## Computed maximum gap near the Fermi level and maximum shift of a host atom of lithium interstitials

For 13 lithium interstitials we calculated the maximum gap near the Fermi level and maximum shift of a host atom with PBE in VASP 6.6.1, and the results are gathered in the table below.

| crystal | crystal structure | defect | max. gap near the Fermi level (eV) | max. shift of a host atom (Å) |
|---|---|---|---|---|
| CaF2 | fluorite | Li interstitial, cell of 25 atoms | 6.66 | 0.14 |
| LiBiF6 | R-3 | Li interstitial, cell of 33 atoms | 5.38 | 0.25 |
| MgO | R-3m | Li interstitial, −2.4% biaxial strain in the (111) plane, cell of 33 atoms | 4.78 | 0.26 |
| ZrHf3O8 | I-42m | Li interstitial, cell of 25 atoms | 4.05 | 0.30 |
| AlB7N8 | Cm | Li interstitial, cell of 49 atoms | 3.38 | 0.17 |
| Sc3InO6 | R3 | Li interstitial, cell of 41 atoms | 3.07 | 0.38 |
| ZrO2 | fluorite | Li interstitial, cell of 25 atoms | 2.98 | 0.08 |
| MgZnO2 | R-3m | Li interstitial, cell of 29 atoms | 2.36 | 0.35 |
| Al3InSb4 | Pmm2 | Li interstitial, cell of 33 atoms | 0.73 | 0.07 |
| GaP | R-3m | Li interstitial, cell of 29 atoms | 0.73 | 0.14 |
| ZnO | zinc blende | Li interstitial, cell of 33 atoms | 0.61 | 0.15 |
| Si | diamond | Li interstitial, cell of 33 atoms | 0.60 | 0.08 |
| BaS2 | C2/c | Li interstitial, cell of 25 atoms | 0.27 | 0.35 |

The maximum gap near the Fermi level does not follow the maximum shift of a host atom in any recognisable pattern across this set. The maximum shift of a host atom ranges from 0.07 Å for the Li interstitial in Al3InSb4 up to 0.38 Å for the Li interstitial in Sc3InO6.